## Calculated maximum zone-centre phonon frequency without LO shift, minimum optical phonon frequency and mean nearest-neighbour distance of crystals of space group Amm2

Below, 7 crystals of space group Amm2 are compared by their maximum zone-centre phonon frequency without LO shift, minimum optical phonon frequency and mean nearest-neighbour distance, each calculated with PET-MAD-S 1.6 as implemented in UPET.

```
crystal    max. phonon at Γ, no LO shift (cm⁻¹)  min. optical phonon at Γ (cm⁻¹)  mean nearest-neighbour distance (Å)
ZnHg3Te4                                 162.59                               20                               2.7461
ZnHg3Se4                                 187.87                               16                               2.5711
Ge7Sn                                    275.24                               47                               2.4884
HfNbSi4                                  449.96                              115                               2.5303
ZrTi2WSi8                                459.35                              111                               2.4994
PbZrO3                                   557.07                              -71                               2.0976
Cu3SeC                                   583.47                               48                               2.1084
```

In this set the maximum zone-centre phonon frequency without LO shift and the mean nearest-neighbour distance pull in opposite directions: where the maximum zone-centre phonon frequency without LO shift is higher, the mean nearest-neighbour distance is mostly smaller. Not every crystal follows this pattern. Compare HfNbSi4 and Ge7Sn, whose maximum zone-centre phonon frequency without LO shift values are 449.96 cm⁻¹ and 275.24 cm⁻¹, respectively. Although the maximum zone-centre phonon frequency without LO shift of HfNbSi4 is higher, its mean nearest-neighbour distance (2.5303 Å) is larger than that of Ge7Sn (2.4884 Å). The mean nearest-neighbour distance spans from 2.0976 Å for PbZrO3 up to 2.7461 Å for ZnHg3Te4.

Where the table lists a negative phonon frequency, this marks an imaginary mode, which means the structure in this form is not stable.